Films with (010) faces that contain tin compared by work function, density of states near the Fermi level and mean nearest-neighbour distance

For 14 films with (010) faces that contain tin, the work function, density of states near the Fermi level and mean nearest-neighbour distance were computed with PBEsol, using GPAW 26.7.0. The results are given in the table.

```
crystal            crystal structure                     film  work function (eV)  DOS within 0.2 eV of the Fermi level (states/eV per atom)  mean nearest-neighbour distance (Å)
BaCaGeSn(010)                      –   9 Å, Ba at the surface                 2.8                                                       0.66                                 2.89
Ca2GaSn(010)                    Amm2                    6.8 Å                 3.4                                                       0.71                                 2.91
Ca2GeSn(010)                       –   9 Å, Ca at the surface                 3.5                                                       0.66                                 2.87
Hf4ZnSn(010)                    C2/m                    5.4 Å                 3.7                                                       1.04                                 2.88
Zn2Al2Sn(010)                      –  14 Å, Sn at the surface                 4.0                                                       0.33                                 2.75
AuPdSn8(010)                    C222                   17.4 Å                 4.1                                                       0.45                                 2.77
SiGeSn2(010)                       –   8 Å, Sn at the surface                 4.3                                                       0.39                                 2.60
CuAuSn2(010)                    Pnnm                   14.6 Å                 4.4                                                       0.40                                 2.66
Ge2Sn3Pb(010)                   Imm2                   13.4 Å                 4.4                                                       0.26                                 2.71
Hf3Sn3Se2O10(010)                  –  10 Å, Se at the surface                 4.4                                                       0.08                                 2.11
Ni2Pd2Si3Sn(010)                   –  11 Å, Sn at the surface                 4.5                                                       0.39                                 2.38
Si2Ge2SnC(010)                  Imm2                    5.8 Å                 4.9                                                       0.35                                 2.23
Ge3Sn3Se4O8(010)                   –   7 Å, Se at the surface                 5.0                                                       0.24                                 2.02
Si2GeSnC2(010)                    Cm                    5.1 Å                 5.0                                                       0.40                                 1.99
```

The density of states near the Fermi level is highest for Hf4ZnSn(010) (1.04 states/eV per atom) and lowest for Hf3Sn3Se2O10(010) (0.08 states/eV per atom). Crystals with a larger mean nearest-neighbour distance mostly have a higher density of states near the Fermi level as well, though this is a tendency and not a strict rule. Compare Ge2Sn3Pb(010) with Si2GeSnC2(010). Although Ge2Sn3Pb(010) has the larger mean nearest-neighbour distance (2.71 Å versus 1.99 Å), its density of states near the Fermi level of 0.26 states/eV per atom is lower than the 0.40 states/eV per atom of Si2GeSnC2(010). The 3 crystals that contain calcium have a mean density of states near the Fermi level of 0.68 states/eV per atom, compared with 0.39 states/eV per atom for the others.